### Results for crystals of three elements, mean nearest-neighbour distance, transverse speed of sound, elastic constant C11 and shear modulus

Here are mean nearest-neighbour distance, transverse speed of sound, elastic constant C11 and shear modulus for 9 crystals of three elements. Every value was calculated with SevenNet-l3i5, using SevenNet.

| crystal | structure | mean nearest-neighbour distance (Å) | transverse speed of sound (km/s) | C11 (GPa) | shear modulus (GPa) |
|---|---|---|---|---|---|
| TiTaC2 | P4/mmm | 2.1981 | 4.41 | 530 | 189 |
| Sr2Ti2O5 | P4/mmm | 2.1396 | 3.66 | 266 | 64 |
| Zr2MoN3 | P-3m1 | 2.2484 | 3.01 | 385 | 69 |
| Li2TiAl | Heusler | 2.6946 | 2.92 | 41 | 21 |
| HfTiCl6 | Fm-3m | 2.4585 | 2.60 | 103 | 20 |
| HfNbO4 | I-4m2 | 2.0650 | 2.08 | 260 | 29 |
| MgHgS2 | P-4m2 | 2.5053 | 1.76 | 72 | 15 |
| TaNbN2 | P4/mmm | 2.2156 | 1.65 | 369 | 31 |
| GaBiO4 | P3_121 | 1.8914 | 0.90 | 19 | 4 |

For GaBiO4 the elastic constant C11 is 19 GPa, the lowest in the set, whereas TiTaC2 reaches 530 GPa, the highest. In general, a higher elastic constant C11 comes with a higher shear modulus in this table. Against the tendency, HfTiCl6 and Li2TiAl stand the other way round in shear modulus: HfTiCl6 has the higher elastic constant C11 (103 GPa vs. 41 GPa), but a shear modulus of 20 GPa, which is lower than 21 GPa.